## Calculated density, volume per atom and band gap for crystals of space group I-42m

For 6 crystals of space group I-42m, we calculated the density, volume per atom and band gap with PBEsol, using VASP. The results are collected in the following table. The column with the mean atomic mass needs no calculation, since the formula alone determines it.

| crystal | density (g/cm³) | volume per atom (Å³) | band gap (eV) | mean atomic mass (u) |
|---|---|---|---|---|
| CdAu2SnSe4 | 7.2 | 27.1 | 0.000 | 118 |
| TiAg4Se4 | 6.2 | 23.8 | 0.957 | 88 |
| CdAg2GeTe4 | 6.1 | 31.2 | 0.000 | 114 |
| Al3GaTe4 | 5.3 | 26.0 | 0.000 | 83 |
| MgCu2SnS4 | 4.1 | 20.2 | 0.303 | 50 |
| Mg3BeO4 | 2.9 | 10.5 | 3.900 | 18 |

In most cases, the crystal with the larger volume per atom has the smaller band gap. An exception: TiAg4Se4 has a volume per atom of 23.8 Å³ and MgCu2SnS4 one of 20.2 Å³, so the volume per atom of TiAg4Se4 is larger. Even so, the band gap of TiAg4Se4 (0.957 eV) is larger than that of MgCu2SnS4 (0.303 eV).

Keep in mind that calculations like these don't show whether all of these crystals can actually be made. Some of them exist only on paper.